The table below lists the density of states near the Fermi level, basal-plane product of resistivity and mean free path and c-axis Drude plasma energy of 9 crystals that contain nitrogen, as calculated with PBE in VASP.

```
crystal,DOS within 0.2 eV of the Fermi level (states/eV per atom),basal-plane product of resistivity and mean free path (×10⁻¹⁶ Ω m²),c-axis Drude plasma energy (eV)
Hf2NbN3 (P-3m1),0.339,6.3,6.99
V2N (rutile),0.910,8.0,3.91
ZrHfTiN3 (P3m1),0.354,8.0,6.74
ZrRuN2 (P-6m2),0.725,8.5,2.14
NbCr2WN2 (P4mm),0.384,9.5,2.22
NbCrCN (R3m),0.306,12.6,3.13
CrWN2 (P3m1),0.436,16.9,2.45
InBSbN (R3m),0.137,40.9,1.62
In3AsN2 (P3m1),0.167,42.4,1.53
```

A higher c-axis Drude plasma energy is usually accompanied by a smaller basal-plane product of resistivity and mean free path in this table. Not every crystal fits. NbCrCN has a higher c-axis Drude plasma energy than ZrRuN2 (3.13 eV against 2.14 eV), but a larger basal-plane product of resistivity and mean free path (12.6 ×10⁻¹⁶ Ω m² against 8.5 ×10⁻¹⁶ Ω m²). The basal-plane product of resistivity and mean free path ranges from 6.3 ×10⁻¹⁶ Ω m² for Hf2NbN3 to 42.4 ×10⁻¹⁶ Ω m² for In3AsN2.